# Band gaps calculated for crystals of three elements

For 10 crystals of three elements, the band gaps were obtained from LDA calculations in PySCF 2.15.1 and are collected in the following table. The crystal structures had been relaxed beforehand with PBEsol. The mean atomic mass was obtained from the formula and not from the calculations.

```
crystal            band gap (eV)  mean atomic mass (u)
NaLi5P2 (P3m1)             0.823                  15.0
K2SnCl6 (P2_1/c)           2.583                  45.5
Li3BiS3 (R3c)              2.387                  46.6
CuAgCl2 (R-3m)             0.000                  60.6
AlIn4P5 (R3m)              0.738                  64.1
LaRu3Si2 (P6/mmm)          0.000                  83.0
Al2InSb3 (P3m1)            0.492                  89.0
TaNb3Se8 (P2/m)            0.000                  91.0
AgAuCl2 (R-3m)             0.000                  93.9
TaWAs2 (Pmm2)              0.000                 128.7
```

A tendency for the mean atomic mass to be lower in crystals whose band gap is larger can be seen in the table. Contrary to this tendency, Al2InSb3 has a larger band gap than CuAgCl2 (0.492 eV against 0.000 eV), while its mean atomic mass is higher (89.0 u against 60.6 u).